### Volume per atom and band gap of crystals that contain boron from calculation

For 12 crystals that contain boron I calculated the volume per atom and band gap with WC, running the calculations in GPAW. The results are in the table that follows. Unlike the other columns, the mean atomic mass follows from the formula alone.

<table>
<tr><th>crystal</th><th>structure</th><th>volume per atom (Å³)</th><th>mean atomic mass (u)</th><th>band gap (eV)</th></tr>
<tr><td>BN</td><td>wurtzite</td><td>5.88</td><td>12.41</td><td>5.0</td></tr>
<tr><td>CrB2</td><td>P6/mmm</td><td>7.47</td><td>24.54</td><td>0.0</td></tr>
<tr><td>TiB2</td><td>P6/mmm</td><td>8.41</td><td>23.16</td><td>0.0</td></tr>
<tr><td>GaBN2</td><td>P3m1</td><td>8.83</td><td>27.14</td><td>3.0</td></tr>
<tr><td>GaInB2N4</td><td>P-42m</td><td>9.23</td><td>32.77</td><td>1.8</td></tr>
<tr><td>BP</td><td>rock salt</td><td>9.96</td><td>20.89</td><td>0.0</td></tr>
<tr><td>Fe6Ge2B</td><td>P-62m</td><td>11.14</td><td>54.57</td><td>0.0</td></tr>
<tr><td>LiAgSi2B2</td><td>P-3m1</td><td>13.31</td><td>32.10</td><td>0.0</td></tr>
<tr><td>BAs</td><td>wurtzite</td><td>13.60</td><td>42.87</td><td>1.0</td></tr>
<tr><td>AlBP2</td><td>P-4m2</td><td>15.73</td><td>24.93</td><td>0.5</td></tr>
<tr><td>GaB3Sb2P2</td><td>Cmm2</td><td>16.66</td><td>50.95</td><td>0.0</td></tr>
<tr><td>In2BAsP2</td><td>I-4m2</td><td>20.79</td><td>62.89</td><td>0.0</td></tr>
</table>

The largest volume per atom in the table belongs to In2BAsP2, at 20.79 Å³, and the smallest to BN, at 5.88 Å³. Crystals with a higher mean atomic mass mostly have a larger volume per atom as well. The tendency does not hold for GaInB2N4 and AlBP2. The mean atomic mass of GaInB2N4 is 32.77 u and that of AlBP2 is 24.93 u, but the volume per atom of GaInB2N4, 9.23 Å³, is smaller than the 15.73 Å³ of AlBP2. The mean volume per atom is 15.79 Å³ for the 4 crystals that contain phosphorus and 9.73 Å³ for all other crystals here. Whether all of these crystals can be made is not something these calculations reveal, and some exist only on paper.